10 crystals of space group Pnma were calculated with PBE+U in VASP. The table gives their volume per atom and maximum atomic spin moment. The mean atomic mass is not a calculated result. It follows from the formula. Whether every crystal here can actually be made is not settled by these calculations, and some are known only on paper.

```
crystal,volume per atom (Å³),mean atomic mass (u),max. spin moment of an atom (μB)
MgCrCoO4,9.27,28.46,2.93
VFeBO4,10.36,25.94,3.74
VCoAgO4,12.41,40.25,2.72
SrNiGeO4,14.27,40.42,1.79
MnReO5,16.61,45.88,3.96
KCoPbO4,17.68,52.75,2.86
Gd3Ni2Au,22.23,131.02,6.99
EuZrS3,23.55,67.87,6.71
EuHfSe2S,25.26,104.09,6.72
EuPdPb,26.14,155.19,6.75
```

Where the mean atomic mass is higher, the maximum atomic spin moment is usually larger too. Compare SrNiGeO4 with VFeBO4: mean atomic mass 40.42 u and 25.94 u, maximum atomic spin moment 1.79 μB and 3.74 μB. Here the higher mean atomic mass comes with the smaller maximum atomic spin moment. The maximum atomic spin moment is largest for Gd3Ni2Au at 6.99 μB and smallest for SrNiGeO4 at 1.79 μB. Averaged over the 6 crystals that contain oxygen, the maximum atomic spin moment is 3.00 μB. The remaining entries average 6.79 μB.